### Table of volume per atom and density: crystals that contain chlorine

For 14 crystals that contain chlorine, the volume per atom and density were calculated with PBE, using VASP 6.6.1. The values are collected below. The mean atomic mass needs no calculation of the crystal. It is fixed by the chemical formula.

\begin{tabular}{lrrrr}
\hline
crystal & structure & mean atomic mass (u) & volume per atom (Å³) & density (g/cm³) \\
\hline
KTe2Cl & P6/mmm & 82.44 & 41.45 & 3.303 \\
RbLa2Cl2 & I4/mmm & 86.84 & 40.44 & 3.566 \\
BaGaSiCl & Pmmm & 67.65 & 39.98 & 2.810 \\
GeCl3 & P1 & 44.75 & 37.96 & 1.957 \\
CsGe3Cl & Pm-3m & 77.25 & 31.21 & 4.110 \\
Bi2Cl & I4/mmm & 151.14 & 29.36 & 8.548 \\
ZnCl & zinc blende & 50.41 & 29.32 & 2.855 \\
AuRuCl4 & Cmmm & 73.31 & 25.98 & 4.686 \\
WGeCl3 & cubic perovskite & 72.56 & 24.65 & 4.888 \\
SnCl3 & Cu3Au type & 56.27 & 23.54 & 3.969 \\
LiCl & P4\_2/mnm & 21.20 & 21.70 & 1.622 \\
Si2Cl & antifluorite & 30.54 & 21.03 & 2.412 \\
LiCl & P4\_12\_12 & 21.20 & 20.50 & 1.717 \\
Al3Cl & Cmmm & 29.10 & 18.37 & 2.630 \\
\hline
\end{tabular}

The volume per atom is largest for KTe2Cl (41.45 Å³) and smallest for Al3Cl (18.37 Å³). As a tendency, the crystals with the higher mean atomic masses are also those with the larger volumes per atom, with some exceptions. AuRuCl4 and GeCl3 go the other way. Although the mean atomic mass of AuRuCl4 is higher (73.31 u versus 44.75 u), its volume per atom of 25.98 Å³ is smaller than the 37.96 Å³ found for GeCl3. Densities calculated with PBE are usually slightly too low, because the volumes come out slightly larger than measured.